Calculations with PET-OMat-S in UPET were carried out for 9 crystals of space group Pmc2_1 that contain nickel. The table gives the resulting transverse speed of sound, lattice parameter b and lattice parameter c.

| crystal | transverse speed of sound (km/s) | b (Å) | c (Å) |
|---|---|---|---|
| TiAl2Ni | 2.61 | 5.46 | 4.8581 |
| Ni2SiGe | 2.82 | 5.74 | 5.3244 |
| NiIrSi2 | 2.93 | 6.00 | 5.4726 |
| NiPtSiGe | 2.38 | 6.01 | 5.4972 |
| NiIrSiGe | 2.63 | 6.02 | 5.5104 |
| NiIrGe2 | 2.36 | 6.03 | 5.5363 |
| NiPdSiGe | 2.66 | 6.12 | 5.5485 |
| NiPdPtSi | 1.96 | 7.19 | 5.5867 |
| NiRuSi2 | 3.84 | 6.14 | 5.5886 |

- At the two ends of the range in transverse speed of sound are NiPdPtSi, with 1.96 km/s, and NiRuSi2, with 3.84 km/s.
- Sorting the crystals by lattice parameter b does not bring out any consistent trend in the transverse speed of sound.
- With a lattice parameter b of 6.12 Å, NiPdSiGe is close to NiRuSi2 (6.14 Å). Their transverse speeds of sound, however, are clearly different: 2.66 km/s for NiPdSiGe and 3.84 km/s for NiRuSi2.